Point defects in crystals that contain oxygen, change in volume per atom and maximum gap near the Fermi level

The table below gives change in volume per atom and maximum gap near the Fermi level for 8 point defects in crystals that contain oxygen, all calculated with r2SCAN using VASP.

| crystal | crystal structure | defect | change in volume (%) | max. gap near the Fermi level (eV) |
|---|---|---|---|---|
| K2Al2Sb2O7 | P-3m1 | Pb-doped, cell of 26 atoms | 1.636 | 3.004 |
| Ag2O | Cmme | 25% N, +1.6% biaxial strain in the (110) plane | -2.101 | 0.359 |
| MgGeO3 | R-3 | In-doped, cell of 40 atoms | 3.523 | 4.009 |
| SrTi2PbO6 | Pmm2 | 8.33% N | 0.455 | 0.826 |
| LiTaO3 | R3c | Zn-doped, cell of 40 atoms | 0.538 | 2.601 |
| CaZn3O4 | R3m | 6.25% F | 1.955 | 1.399 |
| ZrHfO4 | Pc | 12.5% N | 1.740 | 2.481 |
| TaNb3Al4O16 | Immm | Ge-doped, cell of 24 atoms | 0.601 | 1.196 |

Sorting by maximum gap near the Fermi level puts the crystals roughly, but not exactly, in order of rising change in volume per atom. One case against the trend: for Pb-doped K2Al2Sb2O7 the maximum gap near the Fermi level is 3.004 eV and the change in volume per atom is 1.636 %, for CaZn3O4 with 6.25% F the maximum gap near the Fermi level is 1.399 eV and the change in volume per atom is 1.955 %. The larger maximum gap near the Fermi level here comes with the smaller change in volume per atom. Of all entries, In-doped MgGeO3 has the largest maximum gap near the Fermi level, at 4.009 eV, and Ag2O with 25% N has the smallest, at 0.359 eV.